Calculated band gaps for crystals that contain gallium

What follows is a table of band gaps for 18 crystals that contain gallium, computed with PBEsol in GPAW. The structures were not relaxed with the same method. That step had been done with HSE06 beforehand. The mean atomic mass column did not need any calculation, since it comes straight from the chemical formula.

| crystal | band gap (eV) | mean atomic mass (u) |
|---|---|---|
| Ga2In2Te5S (Cm) | 0.00 | 104 |
| Ga3In2As5 (Imm2) | 0.00 | 81 |
| Zn2GaAgSe4 (I-42m) | 0.62 | 78 |
| Al2Ga3As5 (Imm2) | 0.97 | 64 |
| GaInS2 (R3m) | 0.56 | 62 |
| GaWBiO6 (P312) | 1.50 | 62 |
| Ga3SbN2 (Cmc2_1) | 0.69 | 60 |
| GaBiTeO6 (P312) | 2.29 | 56 |
| TaGaO4 (P2/c) | 3.35 | 52 |
| Ga3AsN2 (Cmc2_1) | 1.31 | 52 |
| GaBiSeO6 (P312) | 1.80 | 50 |
| GaBiSO6 (P312) | 2.40 | 45 |
| Ga3PN2 (Cmc2_1) | 1.81 | 45 |
| GaAsO3 (R3m) | 2.33 | 39 |
| Al4GaAsP4 (Cm) | 1.40 | 38 |
| AlGaCu2O4 (P2/m) | 1.41 | 36 |
| Al3GaP4 (Amm2) | 1.49 | 34 |
| GaHO2 (Pnma) | 3.49 | 26 |

Look at Ga3PN2 1.81 eV, Ga3AsN2 1.31 eV, Ga3SbN2 0.69 eV, where just one element goes down the periodic table within its group. The band gap decreases throughout. There is a tendency for a larger band gap to go with a lower mean atomic mass. It is a tendency, not a strict rule. Compare TaGaO4 with Al3GaP4: the band gap is 3.35 eV for TaGaO4 and 1.49 eV for Al3GaP4, so TaGaO4 has the larger band gap. Even so, its mean atomic mass of 52 u is higher than the 34 u of Al3GaP4. The 3 crystals that contain indium have a mean band gap of 0.19 eV, the others one of 1.79 eV. With PBEsol, calculated band gaps are usually smaller than measured ones. Calculations of this sort don't establish that each crystal can be made, and some of them exist only on paper.